The following table gathers 8 crystals that contain scandium. For each of them, the formation energy, minimum direct gap, volume per atom and effective hole mass were obtained by calculation with PBEsol in VASP 6.6.1.

\begin{tabular}{lrrrrr}
\hline
crystal & structure & formation energy (eV/atom) & minimum direct gap (eV) & volume per atom (Å³) & hole mass (mₑ) \\
\hline
ScAl2B5P8 & Cm & -0.20 & 0.31 & 14.59 & 0.423 \\
Y6ScInN8 & P2/m & -1.64 & 0.40 & 13.69 & 0.416 \\
NaScZn4N4 & P2/m & -0.39 & 0.87 & 11.29 & 0.326 \\
YSc2Ga3N6 & C2 & -1.02 & 1.72 & 10.94 & 0.422 \\
Sc2GaIn2N5 & Cm & -0.76 & 1.90 & 11.43 & 0.471 \\
RbScTi2O6 & I-42m & -2.91 & 1.95 & 11.19 & 1.067 \\
ScHF2 & P4/mmm & -2.71 & 2.89 & 15.65 & 0.643 \\
YScH6O6 & P-6 & -1.98 & 4.03 & 7.86 & 1.034 \\
\hline
\end{tabular}

- The formation energy spans a range from -2.91 eV/atom for RbScTi2O6 up to -0.20 eV/atom for ScAl2B5P8.
- The minimum direct gap tends to run against the formation energy. Crystals whose formation energy is higher mostly show a smaller minimum direct gap, though not in every case.
- The tendency does not hold for Sc2GaIn2N5 and Y6ScInN8. Here the crystal with the higher formation energy, Sc2GaIn2N5 (-0.76 eV/atom against -1.64 eV/atom), has the larger minimum direct gap: 1.90 eV against 0.40 eV.
- The 4 crystals that contain nitrogen have a mean formation energy of -0.95 eV/atom, the others one of -1.95 eV/atom.